**Computed effective hole mass and ionisation energy across sheets that contain tin**

Calculations with rev-vdW-DF2, carried out in VASP 6.6.1, give the effective hole mass and ionisation energy of the 14 sheets that contain tin listed below.

| crystal | form | hole mass (mₑ) | ionisation energy (eV) |
|---|---|---|---|
| SnO2 | 2 layers | 4.97 | 8.50 |
| SnS2 | 3 layers | 1.96 | 6.85 |
| ZrHfSn2S8 | 2 layers | 0.42 | 6.77 |
| ZrSnF6 | 2 layers | 2.30 | 6.55 |
| V2Sn3O8 | 3 layers | 1.25 | 5.77 |
| SnBiSbTe4 | 2 layers | 0.36 | 4.98 |
| GeSnSeS | single layer | 0.34 | 4.96 |
| Sn2BiSb3Te8 | 2 layers | 0.37 | 4.93 |
| Ge6Sn2Se5S3 | single layer | 0.32 | 4.88 |
| SnSb2Te4 | 2 layers | 1.51 | 4.87 |
| Ge3SnSe4 | 2 layers | 0.26 | 4.83 |
| GeSnSb4Te8 | 2 layers | 0.44 | 4.81 |
| SnSe | single layer | 0.12 | 4.49 |
| Sn4TeSe2S | 2 layers | 0.16 | 4.27 |

On the whole, a higher ionisation energy goes with a larger effective hole mass in this table. Against this trend, SnBiSbTe4 has a higher ionisation energy than SnSb2Te4 (4.98 eV and 4.87 eV), but an effective hole mass that is smaller, 0.36 mₑ as opposed to 1.51 mₑ. In the comparison of GeSnSeS with GeSnSb4Te8, the tendency is broken once more. Here GeSnSeS has the higher ionisation energy of the two, at 4.96 eV against 4.81 eV, whereas its effective hole mass of 0.34 mₑ is smaller than the 0.44 mₑ of GeSnSb4Te8.